**Crystals of space group Pm that contain nitrogen: calculated mean nearest-neighbour distance and lattice parameter c**

The table below lists the mean nearest-neighbour distance and lattice parameter c of 7 crystals of space group Pm that contain nitrogen, which I calculated with PBEsol in ABINIT 10.8.3.

| crystal | mean nearest-neighbour distance (Å) | c (Å) |
|---|---|---|
| AlGa2BN4 | 1.7461 | 6.0294 |
| GaIn3N4 | 2.0509 | 5.9942 |
| Al2GaBP2N2 | 1.8688 | 5.8766 |
| ScAl2InN4 | 1.9442 | 5.8721 |
| AlGa2BP2N2 | 1.8584 | 5.8124 |
| Al2GaInN4 | 1.9300 | 5.6212 |
| GaAl3N4 | 1.9005 | 5.4273 |

The lattice parameter c ranges from 5.4273 Å for GaAl3N4 to 6.0294 Å for AlGa2BN4. Within this table, the mean nearest-neighbour distance does not follow the lattice parameter c in either direction.